### Comparison of crystals of space group P4/mmm by calculated band gap and effective electron mass

Calculations with r2SCAN in VASP 6.6.1 were carried out for 9 crystals of space group P4/mmm. The resulting band gap and effective electron mass are summarized in the table. Prior to these calculations, the structures were relaxed with PBEsol. The column of mean atomic masses is given by the formula of each crystal rather than by the calculations.

| crystal | band gap (eV) | electron mass (mₑ) | mean atomic mass (u) |
|---|---|---|---|
| Ti2SnPb3O9 | 2.1 | 0.746 | 65.3 |
| Cs2TaNbO6 | 1.7 | 0.427 | 63.6 |
| Ba2NbInO6 | 0.3 | 0.463 | 57.8 |
| BaSc2HfO6 | 1.9 | 0.647 | 50.2 |
| LuYAl2O6 | 3.5 | 0.469 | 41.4 |
| YAl2InN4 | 1.5 | 0.185 | 39.2 |
| ZrTiGe2O6 | 1.4 | 0.278 | 38.0 |
| Mg2HfTiO6 | 1.4 | 0.325 | 37.1 |
| Li5AgSO2 | 2.8 | 0.814 | 23.0 |

The largest effective electron mass in the table is found for Li5AgSO2 (0.814 mₑ), and the smallest effective electron mass for YAl2InN4 (0.185 mₑ). In most cases, the effective electron mass is larger where the band gap is larger. The tendency does not hold for YAl2InN4 and Ba2NbInO6. With a band gap of 1.5 eV, YAl2InN4 exceeds Ba2NbInO6 (0.3 eV), but its effective electron mass, 0.185 mₑ, is smaller than that of Ba2NbInO6, 0.463 mₑ.